Calculated minimum direct gap and effective hole mass for crystals that contain oxygen

The table lists minimum direct gap and effective hole mass for 16 crystals that contain oxygen, calculated with LDA in VASP. The crystal structures had been relaxed with r2SCAN before these calculations. Unlike the other columns, the mean atomic mass needs no calculation: the formula fixes it.

```
crystal             minimum direct gap (eV)  hole mass (mₑ)  mean atomic mass (u)
BaSrCa2Sb2O (I4mm)                    0.567             0.2                  80.7
Sr2Sb2S3O2 (C2/m)                     1.090             0.6                  60.8
CaGaAsO (P6_3mc)                      1.498             0.2                  50.2
SrTiAl2O6 (R32)                       1.902             1.3                  28.5
Sr3HfTiO7 (I4mm)                      2.049             1.4                  50.1
YNbO4 (P-4m2)                         2.054             1.4                  41.0
NbAsO4 (P-1)                          2.182             2.0                  38.6
NbAlO4 (Pbcn)                         2.794             1.4                  30.6
ScTaO4 (Pc)                           2.984             3.3                  48.3
Y3NbO7 (Pnma)                         3.030             2.8                  42.9
K3TaO8 (I-42m)                        3.227             3.6                  35.5
ScInO3 (R-3)                          3.347             1.8                  41.6
KScZr2O6 (Amm2)                       3.604             1.8                  36.2
BaCaZr2O6 (I-42m)                     3.648             1.3                  45.6
ScGaSiGeO7 (P1)                       3.892             2.9                  29.8
Mg2SiGeO6 (R3)                        4.965             2.1                  24.5
```

Where the minimum direct gap is larger, the effective hole mass is larger in most cases. BaCaZr2O6 and NbAsO4 run against this: BaCaZr2O6 has the larger minimum direct gap (3.648 eV against 2.182 eV), yet its effective hole mass is smaller, 1.3 mₑ against 2.0 mₑ. Crystals that contain strontium, 4 in all, show a mean minimum direct gap of 1.402 eV. For the others the mean is 3.102 eV.

Some of these crystals exist only on paper, and the calculations do not tell which of them can be made.